For 8 point defects in crystals that contain iodine, the table shows the gap between filled and empty levels and maximum shift of a host atom. These were obtained from PBE+D3(BJ) calculations in Quantum ESPRESSO 7.5.

```
crystal    crystal structure                                             defect  gap between filled and empty levels (eV)  max. shift of a host atom (Å)
SnPbI2Br2                R3m  Br-on-I antisite (next to 3 Sn), cell of 24 atoms                                      2.06                            0.1
Pb2I3Br                 P3m1                       Br vacancy, cell of 23 atoms                                      0.23                            0.3
Pb2I3Cl                 P3m1                   H interstitial, cell of 37 atoms                                      0.19                            0.3
CdPbI4                  P3m1          I vacancy (site 1 of 4), cell of 23 atoms                                      0.18                            0.3
PbI2                  P6_3mc          I vacancy (site 1 of 4), cell of 35 atoms                                      0.05                            0.3
BiI                     C2/m                  Bi interstitial, cell of 25 atoms                                      0.00                            1.5
ZnI2O6                    P3                  Li interstitial, cell of 28 atoms                                      0.00                            2.0
CdHg3I8                P-42m         I vacancy (next to 2 Hg), cell of 23 atoms                                      0.00                            0.5
```

In most cases, a larger maximum shift of a host atom goes with a smaller gap between filled and empty levels. The mean maximum shift of a host atom is 0.3 Å for the 5 crystals that contain lead. It is 1.3 Å for the remaining crystals. The maximum shift of a host atom is largest for the Li interstitial in ZnI2O6, with 2.0 Å. It is smallest for the Br-on-I antisite in SnPbI2Br2, with 0.1 Å.